## Calculated substitution energy and density of states near the Fermi level of silicon-doped crystals

For 13 silicon-doped crystals, the substitution energy and density of states near the Fermi level were calculated with PBE, using Quantum ESPRESSO, and are summarised in the table.

```
crystal	crystal structure	defect	substitution energy (eV)	DOS within 0.4 eV of the Fermi level (states/eV per atom)
Al2Co	P2/m	Si-doped, cell of 24 atoms	-0.004	0.534
LaAl2Ge2	P-3m1	Si-doped, cell of 30 atoms	0.131	0.375
ScBSe3	I-4m2	Si-doped, −1.5% biaxial strain in the (001) plane, cell of 25 atoms	-1.286	0.161
KCu4As2	R-3m	Si-doped, cell of 28 atoms	0.665	0.302
AlPtMo6	Pm-3	Si-doped, cell of 32 atoms	-0.348	0.664
Zr2SnC	P6_3/mmc	Si-doped, cell of 32 atoms	2.122	0.404
AlB4PN4	R3m	Si-doped, cell of 40 atoms	4.318	0.082
Ti4C3	R-3m	Si-doped, cell of 28 atoms	0.411	0.678
VAl3	I4/mmm	Si-doped, cell of 36 atoms	0.156	0.302
Li4La2InTl	R-3m	Si-doped, cell of 32 atoms	-0.026	0.348
GaInAsN	P3m1	Si-doped, cell of 36 atoms	-1.133	0.264
Ti3AlC2	P6_3/mmc	Si-doped, cell of 48 atoms	3.511	0.348
Al3Ga3PN5	P3m1	Si-doped, cell of 36 atoms	0.544	0.124
```

No consistent tendency linking the density of states near the Fermi level to the substitution energy is observed in the table. Among the 3 crystals that contain carbon, the substitution energy averages 2.015 eV, against 0.302 eV among the others. The substitution energy is highest for Si-doped AlB4PN4, with 4.318 eV, and lowest for Si-doped ScBSe3, with -1.286 eV.

The energies listed are for neutral defects, with the pure elements as the source and sink of atoms.